**Table of volume per atom and density for crystals of space group P-4m2**

The table below lists the volume per atom and density of 12 crystals of space group P-4m2, calculated with MACE-MPA-0 in MACE. Keep in mind that the mean atomic mass comes straight from the formula, not from the calculations.

| crystal | volume per atom (Å³) | density (g/cm³) | mean atomic mass (u) |
|---|---|---|---|
| LiTlSnAs2 | 31.16 | 5.115 | 96.0 |
| Zn4Te3Se | 28.29 | 5.306 | 90.4 |
| TiSiGe2 | 24.03 | 3.822 | 55.3 |
| Al3Ga3As4P2 | 22.60 | 3.991 | 54.3 |
| La2CuAgAs4 | 21.93 | 7.088 | 93.6 |
| RbAlCuN2 | 16.94 | 4.000 | 40.8 |
| SiPbC2 | 14.46 | 7.447 | 64.8 |
| Mn2Ni3Cu3 | 12.06 | 8.201 | 59.6 |
| YTaO4 | 11.68 | 7.913 | 55.6 |
| Zr2HfSnO8 | 11.65 | 7.216 | 50.6 |
| Li4Hf2SiGeO10 | 11.36 | 5.240 | 35.9 |
| MnFe2Co2Ni7 | 11.28 | 8.528 | 57.9 |

As a rule, the volume per atom goes down as the density goes up, though not in every case. SiPbC2 and Li4Hf2SiGeO10 go against this: SiPbC2 has a density of 7.447 g/cm³ and Li4Hf2SiGeO10 one of 5.240 g/cm³, but the volume per atom is 14.46 Å³ for SiPbC2 and 11.36 Å³ for Li4Hf2SiGeO10, so that of SiPbC2 is larger. The atoms in SiPbC2 are heavier on average than those in Li4Hf2SiGeO10, with 64.8 u against 35.9 u. That is why SiPbC2 ends up denser despite its larger volume per atom, since density is mean atomic mass over volume per atom. The same break in the trend shows up for Zn4Te3Se and RbAlCuN2. Although Zn4Te3Se has the higher density of the two (5.306 g/cm³ versus 4.000 g/cm³), its volume per atom (28.29 Å³) is larger than that of RbAlCuN2 (16.94 Å³). The higher density of Zn4Te3Se comes from its heavier atoms, at 90.4 u on average against 40.8 u for RbAlCuN2. This outweighs the larger volume per atom of Zn4Te3Se, since density is simply mean atomic mass divided by volume per atom. Take Zn4Te3Se and Li4Hf2SiGeO10: their density hardly differs (5.306 g/cm³ versus 5.240 g/cm³), yet their volume per atom is 28.29 Å³ and 11.36 Å³. On average, the volume per atom comes to 25.23 Å³ for the 3 crystals that contain arsenic and to 15.75 Å³ for the remaining ones. The volume per atom ranges from 11.28 Å³ for MnFe2Co2Ni7 up to 31.16 Å³ for LiTlSnAs2.